### The density of states near the Fermi level and Fermi velocity of crystals of space group P-6m2

This table covers 9 crystals of space group P-6m2. Their density of states near the Fermi level and Fermi velocity were obtained from calculations with WC in FLEUR MaX-R8.1. Before these calculations, the structures had been relaxed using PBE. The mean atomic mass is given by the composition alone and requires no calculation of the crystal.

| crystal | DOS within 0.2 eV of the Fermi level (states/eV per atom) | mean Fermi velocity (×10⁵ m/s) | mean atomic mass (u) |
|---|---|---|---|
| Ni3Pt | 2.056 | 1.932 | 93 |
| Ni2CuPt | 1.456 | 2.429 | 94 |
| FeNi3 | 1.210 | 2.483 | 58 |
| Ni2CuMo | 0.953 | 3.377 | 69 |
| ZrWGe2 | 0.919 | 3.634 | 105 |
| NbVC2 | 0.822 | 2.824 | 42 |
| ZrWSi2 | 0.775 | 3.957 | 83 |
| TiNbN2 | 0.634 | 2.430 | 42 |
| ZrWC2 | 0.174 | 4.822 | 75 |

Crystals with a higher Fermi velocity generally have a lower density of states near the Fermi level. One departure from the trend concerns Ni2CuMo and TiNbN2. The Fermi velocity is 3.377 ×10⁵ m/s for Ni2CuMo and 2.430 ×10⁵ m/s for TiNbN2, while the density of states near the Fermi level is 0.953 states/eV per atom and 0.634 states/eV per atom respectively, so the density of states near the Fermi level of Ni2CuMo is higher. Replacing one element by the heavier members of its group raises the density of states near the Fermi level at every step: ZrWC2 0.174 states/eV per atom, ZrWSi2 0.775 states/eV per atom, ZrWGe2 0.919 states/eV per atom. The Fermi velocity hardly distinguishes Ni2CuPt from TiNbN2, at 2.429 ×10⁵ m/s and 2.430 ×10⁵ m/s, whereas the density of states near the Fermi level differs clearly: 1.456 states/eV per atom against 0.634 states/eV per atom. Among the crystals listed, Ni3Pt has the highest density of states near the Fermi level, at 2.056 states/eV per atom, and ZrWC2 the lowest density of states near the Fermi level, at 0.174 states/eV per atom.